### Computed density of states near the Fermi level and Fermi velocity for crystals with the Heusler structure

We report here the density of states near the Fermi level and Fermi velocity of 15 crystals with the Heusler structure, as calculated at the PBE level in FLEUR. The structures were not relaxed in this step but had already been optimised with PBEsol. Mean atomic masses were computed from the chemical formulae and do not depend on the calculations.

```
crystal  DOS within 0.2 eV of the Fermi level (states/eV per atom)  mean Fermi velocity (×10⁵ m/s)  mean atomic mass (u)
Dy2NiIr                                                      6.705                             0.6                 144.0
AlRu2W                                                       0.985                             2.6                 103.2
LiTiPt2                                                      0.650                             4.9                 111.2
Li2InCu                                                      0.304                            10.5                  48.1
RuWGe2                                                       1.113                             3.6                 107.5
Ti2AlMo                                                      0.702                             3.2                  54.7
Ni2CuW                                                       0.852                             2.5                  91.2
CrAlCo2                                                      0.918                             1.3                  49.2
LiGa2Ru                                                      0.405                             7.2                  61.9
Ca2HgSb                                                      0.755                             5.6                 100.6
AgRu2W                                                       0.938                             3.3                 123.5
InNi2Sb                                                      0.523                             4.7                  88.5
Li2CdPb                                                      0.324                            10.6                  83.4
LiIn2Ru                                                      0.493                             6.5                  84.4
GaFe2Co                                                      1.099                             2.7                  60.1
```

In general, the Fermi velocity tends to be lower where the density of states near the Fermi level is higher. RuWGe2 and Ni2CuW depart from this pattern: with 1.113 states/eV per atom against 0.852 states/eV per atom, RuWGe2 has the higher density of states near the Fermi level, yet its Fermi velocity of 3.6 ×10⁵ m/s is higher than the 2.5 ×10⁵ m/s found for Ni2CuW. GaFe2Co and CrAlCo2 likewise run against the trend, since GaFe2Co has the higher density of states near the Fermi level (1.099 states/eV per atom against 0.918 states/eV per atom) but a higher Fermi velocity (2.7 ×10⁵ m/s against 1.3 ×10⁵ m/s).